## Computed Debye temperature, elastic constant C12 and lattice parameter a for a set of crystals with the Heusler structure

Each row gives the calculated Debye temperature, elastic constant C12 and lattice parameter a for one of 7 crystals with the Heusler structure. The calculations used vdW-DF-C09, run in SIESTA 5.4.2.

| crystal | elastic Debye temperature (K) | C12 (GPa) | a (Å) |
|---|---|---|---|
| Cs2HgTe | 120.8 | 19 | 8.6527 |
| Cs2HgS | 131.0 | 23 | 8.1671 |
| Cs2HgSe | 132.0 | 22 | 8.3216 |
| MgScAg2 | 295.9 | 74 | 6.6580 |
| LiMg2Ag | 349.5 | 40 | 6.6130 |
| LiMg2Ga | 365.8 | 34 | 6.6526 |
| LiMg2Zn | 467.5 | 39 | 6.5610 |

A higher Debye temperature generally goes with a smaller lattice parameter a. Cs2HgSe and Cs2HgS depart from this. Cs2HgSe has the higher Debye temperature (132.0 K against 131.0 K), yet its lattice parameter a is larger (8.3216 Å against 8.1671 Å). The series Cs2HgS 131.0 K, Cs2HgSe 132.0 K, Cs2HgTe 120.8 K shows no steady trend in Debye temperature down the group. Crystals that contain mercury, 3 in number, show a mean Debye temperature of 127.9 K, while the others show 369.7 K. Of all entries, LiMg2Zn has the highest Debye temperature, at 467.5 K. Cs2HgTe has the lowest, at 120.8 K.